We computed substitution energy, change in volume per atom and distance to the site's neighbours with PET-OMat-S+D3(BJ) in UPET for 9 phosphorus-doped crystals, and the table gives the results.

```
crystal      crystal structure                                                               defect  substitution energy (eV)  change in volume (%)  mean distance to neighbours (Å)
Al3Ga5Se4S4               P3m1                                            P-doped, cell of 48 atoms                     1.919                -0.057                             2.32
Si5SnC6                     Cm                                            P-doped, cell of 24 atoms                     1.474                 4.657                             2.20
MgTe                  wurtzite                                            P-doped, cell of 36 atoms                     1.048                -1.618                             2.45
Bi3SbTe6                    P1                                            P-doped, cell of 30 atoms                     1.042                -2.085                             2.76
Ga2TeSe                    R3m  P-doped, −1.2% biaxial strain in the (0001) plane, cell of 28 atoms                     1.039                -1.321                             2.37
MoTeSe                   P-6m2                                            P-doped, cell of 24 atoms                     0.931                -1.234                             2.46
WSe2                  P6_3/mmc                                            P-doped, cell of 24 atoms                     0.869                -0.868                             2.45
As2Te3                    R-3m                                            P-doped, cell of 35 atoms                     0.421                -0.707                             2.82
ZrGeTe                  P4/nmm                                            P-doped, cell of 24 atoms                     0.288                -2.163                             3.13
```

Looking at the distance to the site's neighbours, P-doped ZrGeTe sits at the top with 3.13 Å, while P-doped Si5SnC6 is at the bottom with 2.20 Å. On the whole, a crystal with a larger distance to the site's neighbours usually has a lower substitution energy. The tendency does not hold for P-doped Bi3SbTe6 and P-doped WSe2. The distance to the site's neighbours is 2.76 Å for P-doped Bi3SbTe6 and 2.45 Å for P-doped WSe2, while the substitution energy is 1.042 eV and 0.869 eV respectively, so the substitution energy of P-doped Bi3SbTe6 is higher. A mean distance to the site's neighbours of 2.67 Å holds for the 6 crystals that contain tellurium, while the rest average 2.32 Å. We treat neutral defects only, with energies given for exchange of atoms with the pure elements.